# Volume per atom, formation energy and band gap for crystals that contain gallium

I calculated the volume per atom, formation energy and band gap of 7 crystals that contain gallium with RPBE+D3, using VASP 6.6.1, and put the results in the table below.

```json
[
  {"crystal": "AlGaIn2O6", "structure": "P-6m2", "volume per atom (Å³)": 11.65, "formation energy (eV/atom)": -1.93, "band gap (eV)": 1.689},
  {"crystal": "AlGaIn2S6", "structure": "P-6m2", "volume per atom (Å³)": 21.31, "formation energy (eV/atom)": -0.69, "band gap (eV)": 0.315},
  {"crystal": "AlGaIn2Se6", "structure": "P-6m2", "volume per atom (Å³)": 25.24, "formation energy (eV/atom)": -0.51, "band gap (eV)": 0.000},
  {"crystal": "Ga2TeSe", "structure": "R3m", "volume per atom (Å³)": 28.35, "formation energy (eV/atom)": -0.48, "band gap (eV)": 0.405},
  {"crystal": "GaN", "structure": "zinc blende", "volume per atom (Å³)": 11.66, "formation energy (eV/atom)": -0.44, "band gap (eV)": 1.654},
  {"crystal": "AlGaCdTe4", "structure": "I-4", "volume per atom (Å³)": 32.84, "formation energy (eV/atom)": -0.43, "band gap (eV)": 1.492},
  {"crystal": "GaInSb2", "structure": "R3m", "volume per atom (Å³)": 32.78, "formation energy (eV/atom)": -0.13, "band gap (eV)": 0.000}
]
```

- I get the largest volume per atom for AlGaCdTe4, 32.84 Å³, and the smallest volume per atom for AlGaIn2O6, 11.65 Å³.
- In general, the formation energy and the volume per atom go up together here. Where the formation energy is higher, the volume per atom tends to be larger too.
- I'd point to GaN and AlGaIn2Se6 as one exception. The formation energy is -0.44 eV/atom for GaN and -0.51 eV/atom for AlGaIn2Se6, while the volume per atom is 11.66 Å³ for GaN and 25.24 Å³ for AlGaIn2Se6, so the volume per atom of GaN is smaller despite its higher formation energy.
- In the series AlGaIn2O6 11.65 Å³, AlGaIn2S6 21.31 Å³, AlGaIn2Se6 25.24 Å³, where only one element changes down a group, the volume per atom increases each time.